Band gaps of selected crystals of space group R-3

Calculated values of band gaps are tabulated for 9 crystals of space group R-3. The method is PW91 and the program SIESTA. All structures were first relaxed using PBEsol. The mean atomic mass column is obtained from the formula, not from the calculations.

| crystal | mean atomic mass (u) | band gap (eV) |
|---|---|---|
| Li2TaNbO6 | 38.4 | 2.78 |
| AlAgGe2O6 | 37.6 | 1.94 |
| BaNi2P2O8 | 34.2 | 1.72 |
| BaNi2As2O8 | 41.0 | 1.68 |
| Li2NbBiO6 | 41.2 | 1.35 |
| BaNi2N2O8 | 31.6 | 1.34 |
| TaNbCu2O6 | 49.7 | 0.55 |
| TlAgGe2O6 | 55.4 | 0.47 |
| W3SnO8 | 66.5 | 0.00 |

The largest band gap belongs to Li2TaNbO6 (2.78 eV) and the smallest to W3SnO8 (0.00 eV). On the whole, the mean atomic mass is lower where the band gap is larger.

The tendency does not hold for Li2TaNbO6 and BaNi2N2O8. Although Li2TaNbO6 has the larger band gap of the two (2.78 eV, 1.34 eV), its mean atomic mass of 38.4 u is higher than the 31.6 u of BaNi2N2O8. No monotonic trend in the band gap appears down the group in BaNi2N2O8 1.34 eV, BaNi2P2O8 1.72 eV, BaNi2As2O8 1.68 eV.